The band gap and effective hole mass of crystals that contain aluminium

For 15 crystals that contain aluminium, we calculated the band gap and effective hole mass with r2SCAN, using VASP, and gathered the results in the table. Before these calculations, the structures had been relaxed with PBEsol. The mean atomic mass is simply worked out from the formula, not calculated like the other properties.

```json
[
  {"crystal": "AlB2PN2", "structure": "I-4m2", "band gap (eV)": 1.3, "mean atomic mass (u)": 17.93, "hole mass (mₑ)": 0.4},
  {"crystal": "AlGa3B2N6", "structure": "Cm", "band gap (eV)": 3.3, "mean atomic mass (u)": 28.48, "hole mass (mₑ)": 0.7},
  {"crystal": "ScAl2SbO6", "structure": "R3", "band gap (eV)": 3.1, "mean atomic mass (u)": 31.67, "hole mass (mₑ)": 1.5},
  {"crystal": "Sc6AlInN8", "structure": "Cm", "band gap (eV)": 0.9, "mean atomic mass (u)": 32.72, "hole mass (mₑ)": 0.4},
  {"crystal": "LaScAl2O6", "structure": "I-42m", "band gap (eV)": 3.5, "mean atomic mass (u)": 33.38, "hole mass (mₑ)": 1.1},
  {"crystal": "ZnAl2S4", "structure": "spinel", "band gap (eV)": 2.9, "mean atomic mass (u)": 35.37, "hole mass (mₑ)": 0.6},
  {"crystal": "Al4GaIn3O12", "structure": "R3", "band gap (eV)": 3.4, "mean atomic mass (u)": 35.70, "hole mass (mₑ)": 2.7},
  {"crystal": "YbYAl2O6", "structure": "P-3m1", "band gap (eV)": 4.4, "mean atomic mass (u)": 41.19, "hole mass (mₑ)": 1.2},
  {"crystal": "Al3Ga2AsP4", "structure": "Cm", "band gap (eV)": 1.8, "mean atomic mass (u)": 41.92, "hole mass (mₑ)": 0.3},
  {"crystal": "Al3As2P", "structure": "I-4m2", "band gap (eV)": 1.8, "mean atomic mass (u)": 43.63, "hole mass (mₑ)": 0.3},
  {"crystal": "Al3Ga2InAs3P3", "structure": "Cm", "band gap (eV)": 1.8, "mean atomic mass (u)": 54.41, "hole mass (mₑ)": 0.2},
  {"crystal": "Al2Ga4SbAs5", "structure": "Cm", "band gap (eV)": 0.6, "mean atomic mass (u)": 69.10, "hole mass (mₑ)": 0.2},
  {"crystal": "Al2Ga2Sb3P", "structure": "Amm2", "band gap (eV)": 0.5, "mean atomic mass (u)": 73.71, "hole mass (mₑ)": 0.2},
  {"crystal": "AlGa2Sb2As", "structure": "Cm", "band gap (eV)": 0.5, "mean atomic mass (u)": 80.81, "hole mass (mₑ)": 0.1},
  {"crystal": "InAlSb2", "structure": "P3m1", "band gap (eV)": 0.9, "mean atomic mass (u)": 96.33, "hole mass (mₑ)": 0.1}
]
```

- Among the 4 crystals that contain oxygen, the mean effective hole mass is 1.6 mₑ. The remaining crystals average 0.3 mₑ.
- Crystals with a larger band gap tend to have a larger effective hole mass as well, though not in every case.
- Al3Ga2InAs3P3 and Sc6AlInN8 go against this trend. Al3Ga2InAs3P3 has the larger band gap (1.8 eV against 0.9 eV), yet its effective hole mass is smaller, at 0.2 mₑ against 0.4 mₑ.